The table lists band gaps for 9 crystals of three elements, calculated with r2SCAN in Quantum ESPRESSO. The underlying structures come from a prior relaxation with PBE. The mean atomic mass is not a calculated result but follows from the formula.

| crystal | band gap (eV) | mean atomic mass (u) |
|---|---|---|
| Ca3MgF8 (Cmmm) | 7.226 | 25 |
| YNbO4 (Cmmm) | 2.683 | 41 |
| Al2CS (P3m1) | 2.056 | 25 |
| Mg3ZnO4 (Pm-3m) | 2.886 | 25 |
| LiNbO3 (Cmcm) | 3.825 | 30 |
| LiAgH2 (Pmn2_1) | 2.039 | 29 |
| TiMoN2 (P3m1) | 0.000 | 43 |
| TiNb3Ru4 (P4/mmm) | 0.000 | 91 |
| Ta3Mo3N4 (P4mm) | 0.000 | 89 |

In most cases, the band gap decreases as the mean atomic mass increases. LiNbO3 departs from this. Its mean atomic mass is higher than that of Al2CS (30 u against 25 u), yet its band gap is larger (3.825 eV against 2.056 eV).